Calculations with WC in Elk gave the minimum direct gaps shown here. The set covers 7 crystals that contain arsenic. Geometry relaxation was done separately, using PBE. The mean atomic mass is not a calculated result. It follows from the formula.

```
crystal,minimum direct gap (eV),mean atomic mass (u)
Al2GaAs2P (P3m1),1.14,51
K2Ca2SbAs (P4mm),1.37,59
Ga2AsP (P3m1),0.60,61
GaAlAs2 (P3m1),0.49,62
Al2SbAs (R3m),0.30,63
Ga3As2P (I-4m2),0.47,65
Ga4As3P (P-43m),0.36,67
```

In most cases, where the mean atomic mass is higher, the minimum direct gap is smaller. K2Ca2SbAs goes against this. Its mean atomic mass is higher than that of Al2GaAs2P (59 u against 51 u). Yet its minimum direct gap is larger (1.37 eV against 1.14 eV). Of all entries, K2Ca2SbAs shows the largest minimum direct gap, 1.37 eV. At the other end is Al2SbAs, with 0.30 eV.